Mean nearest-neighbour distance, band gap, surface energy and electron affinity of films that contain mercury

For 13 films that contain mercury the calculated mean nearest-neighbour distance, band gap, surface energy and electron affinity are given below. The calculations used PBEsol and were run in VASP.

```
crystal            crystal structure    film  mean nearest-neighbour distance (Å)  band gap (eV)  surface energy (J/m²)  electron affinity (eV)
KHgSb(11-20)                P6_3/mmc   4.8 Å                               2.9007           0.96                    0.4                     2.6
BaSrHgAs2(11-20)                P3m1   9.2 Å                               2.8360           0.83                    0.4                     3.1
Mg3HgSe2S2(11-20)               P3m1   4.1 Å                               2.4947           2.56                    0.3                     3.5
Mg3HgTe2S2(11-20)               P3m1   8.6 Å                               2.5072           1.83                    0.3                     3.7
HgP2(11-20)                 P6_3/mmc   4.9 Å                               2.4928           0.99                    0.4                     3.8
Zn2HgTe3(11-20)                 P3m1   8.8 Å                               2.6244           1.26                    0.2                     3.8
CdHgS2(11-20)                   P3m1   4.2 Å                               2.4428           1.89                    0.3                     4.0
Zn2CdHg3Te6(010)                  Cm  13.4 Å                               2.6779           0.95                    0.2                     4.2
ZnHgSe2(11-20)                  P3m1   6.2 Å                               2.4537           1.50                    0.2                     4.2
Mg2ZnHgSe4(010)                   Cm  10.5 Å                               2.4893           1.66                    0.3                     4.2
ScGaHgO4(11-20)                  R3m   5.0 Å                               1.8784           2.38                    0.7                     4.4
MgHg2S3(11-20)                  P3m1   8.2 Å                               2.4419           1.33                    0.3                     4.5
MgZn3Hg2O6(100)                   C2  15.2 Å                               1.9787           0.44                    0.6                     5.4
```

The electron affinity is largest for MgZn3Hg2O6(100), with 5.4 eV, and smallest for KHgSb(11-20), with 2.6 eV. Crystals with a larger electron affinity tend to have a smaller mean nearest-neighbour distance, though not in every case. Zn2CdHg3Te6(010) and HgP2(11-20) go against this tendency. Zn2CdHg3Te6(010) has the larger electron affinity (4.2 eV against 3.8 eV), yet its mean nearest-neighbour distance is larger (2.6779 Å against 2.4928 Å). Comparing Zn2HgTe3(11-20) with Mg3HgSe2S2(11-20) gives one more exception. The mean nearest-neighbour distance of Zn2HgTe3(11-20) is larger than that of Mg3HgSe2S2(11-20) (2.6244 Å and 2.4947 Å), even though Zn2HgTe3(11-20) has the larger electron affinity (3.8 eV and 3.5 eV).